## Crystals of space group Im-3m that contain selenium and their calculated density and lattice parameter a

Table 1 gives calculated values of density and lattice parameter a for 6 crystals of space group Im-3m that contain selenium. The calculations used PBE and were run in VASP 6.6.1. Mean atomic masses are fixed by the composition. They do not depend on the calculations.

```
crystal  mean atomic mass (u)  density (g/cm³)  a (Å)
BeSe3                    61.5             5.31   5.36
SnSe4                    86.9             5.25   6.50
AsSe4                    78.2             5.27   6.27
WSe4                     99.9             7.09   6.16
SiSe4                    68.8             4.95   6.13
BiSe4                   105.0             5.75   6.72
```

Where the lattice parameter a is larger, the mean atomic mass is usually higher as well. A counterexample is found in SnSe4 and WSe4. With 6.50 Å against 6.16 Å, SnSe4 has the larger lattice parameter a. With 86.9 u against 99.9 u, its mean atomic mass is still lower than that of WSe4.

PBE usually gives volumes slightly larger than measured ones. The densities are therefore slightly too low.